Density, band gap and lattice parameter a for a set of crystals of space group P2_1/m that contain sulfur

We consider 7 crystals of space group P2_1/m that contain sulfur. Their density, band gap and lattice parameter a, given in the table, are results of PBE calculations carried out in GPAW.

| crystal | density (g/cm³) | band gap (eV) | a (Å) |
|---|---|---|---|
| BaCSNCl | 3.14 | 4.14 | 5.90 |
| ZrTiS4 | 3.86 | 0.62 | 6.47 |
| ZrHfS4 | 5.39 | 1.09 | 6.98 |
| NbMoS3 | 5.46 | 0.00 | 6.24 |
| Mo2S3 | 5.74 | 0.00 | 6.15 |
| Mo2SbS2 | 6.51 | 0.00 | 6.60 |
| Re2SbS2 | 9.89 | 0.00 | 6.40 |

In this table, the lattice parameter a and the density show no clear relation to each other. The largest lattice parameter a in the table belongs to ZrHfS4 (6.98 Å), the smallest to BaCSNCl (5.90 Å).